### Computed minimum direct gaps for a set of crystals of space group P-3m1

The following table collects minimum direct gaps for 12 crystals of space group P-3m1. These are calculated values, obtained with LDA using ABINIT. The crystal structures were relaxed beforehand with PBEsol, a different method from the one used for these values. The column with the mean atomic mass is not calculated. Its values follow from the formula of each crystal.

```
crystal    minimum direct gap (eV)  mean atomic mass (u)
MgBe2N2                       5.08                    14
Mg2ZnO3                       3.23                    27
K3NaCr2O8                     2.98                    27
K3LiCr2O8                     2.90                    25
CaMg2N2                       2.19                    23
K3Cr2AgO8                     2.13                    33
AlGaCu2O4                     2.10                    36
ScGaCu2O4                     1.51                    38
K3Cr2CuO8                     1.15                    29
Rb2PtC2                       1.01                    78
YGaCu2O4                      0.95                    44
Mg2CdN2                       0.88                    38
```

If we compare the mean atomic mass with the minimum direct gap, we see a general tendency for a higher mean atomic mass to come with a smaller minimum direct gap. The tendency is not without exceptions. Compare Mg2ZnO3 with CaMg2N2: the mean atomic mass of Mg2ZnO3, 27 u, is higher than the 23 u of CaMg2N2, and yet the minimum direct gap of Mg2ZnO3, 3.23 eV, is larger than that of CaMg2N2, 2.19 eV. Likewise, AlGaCu2O4 has a higher mean atomic mass than K3Cr2CuO8 (36 u and 29 u), and still its minimum direct gap is larger, at 2.10 eV for AlGaCu2O4 and 1.15 eV for K3Cr2CuO8. The minimum direct gap of MgBe2N2, 5.08 eV, is the largest in the table, while that of Mg2CdN2, 0.88 eV, is the smallest. The 4 crystals that contain copper have a mean minimum direct gap of 1.43 eV, while the others average 2.55 eV.